## Point defects in crystals that contain tantalum: density of states near the Fermi level and maximum shift of a host atom

We start with a table of 15 point defects in crystals that contain tantalum. Its columns show the density of states near the Fermi level and maximum shift of a host atom, each calculated with Quantum ESPRESSO at the PBEsol level.

| crystal | crystal structure | defect | DOS within 0.4 eV of the Fermi level (states/eV per atom) | max. shift of a host atom (Å) |
|---|---|---|---|---|
| TaMo | R-3m | Mo-on-Ta antisite (next to 2 Mo and 6 Ta), cell of 32 atoms | 0.69 | 0.03 |
| HfTaC2 | R-3m | Ta-on-Hf antisite, cell of 28 atoms | 0.27 | 0.03 |
| TaMoC2 | P-6m2 | Ta-on-Mo antisite, cell of 36 atoms | 0.54 | 0.04 |
| ZrTaNb2N4 | P-6m2 | Zr-on-Nb antisite, cell of 32 atoms | 0.27 | 0.04 |
| Ta2NbIr | Heusler | Ir vacancy, cell of 31 atoms | 0.53 | 0.05 |
| TaSnS2 | P6_3/mmc | Sn vacancy, cell of 31 atoms | 0.37 | 0.05 |
| TaNbC2 | P4/mmm | Nb vacancy, cell of 31 atoms | 0.33 | 0.07 |
| Hf2TaC3 | P-3m1 | Hf vacancy, cell of 23 atoms | 0.28 | 0.07 |
| TiTaC2 | R-3m | Ti vacancy, cell of 27 atoms | 0.24 | 0.08 |
| TaVN2 | P-6 | V vacancy (site 3 of 3), cell of 35 atoms | 0.26 | 0.11 |
| TaWMo2Si8 | Pmmm | Si vacancy (next to 4 Mo, 5 Si and 1 Ta), cell of 23 atoms | 0.35 | 0.13 |
| Ta | bcc | Ta vacancy, cell of 31 atoms | 1.18 | 0.15 |
| TaNbCN | Amm2 | Ta vacancy (site 1 of 3), cell of 23 atoms | 0.35 | 0.16 |
| TaNbN2 | P-6m2 | Nb vacancy, cell of 35 atoms | 0.22 | 0.16 |
| TaSiC2 | P3m1 | Si-on-Ta antisite (site 1 of 3), cell of 36 atoms | 0.34 | 0.19 |

The density of states near the Fermi level ranges from 0.22 states/eV per atom for the Nb vacancy in TaNbN2 up to 1.18 states/eV per atom for the Ta vacancy in Ta. There is no clear link between the density of states near the Fermi level and the maximum shift of a host atom among these crystals.